### Crystals that contain sodium, with shear modulus and band gap

Below are 7 crystals that contain sodium, each with its shear modulus and band gap as calculated with r2SCAN in GPAW.

```
crystal     structure  shear modulus (GPa)  band gap (eV)
NaLi3Br4        Pm-3m                17.25          5.504
NaGaS2          I-42d                12.30          3.238
NaSrLiGeS4        I-4                19.03          2.840
KNaSe          P4/nmm                11.10          2.542
CsNa2Bi       Heusler                 8.56          0.653
Na3BiSe4        I-43m                 3.22          0.390
KNa         CsCl type                 2.12          0.000
```

Crystals with a higher shear modulus mostly have a larger band gap too. Compare NaSrLiGeS4 and NaLi3Br4. The shear modulus of NaSrLiGeS4 is higher, 19.03 GPa against 17.25 GPa, but its band gap is smaller: 2.840 eV against 5.504 eV. The band gap ranges from 0.000 eV for KNa up to 5.504 eV for NaLi3Br4.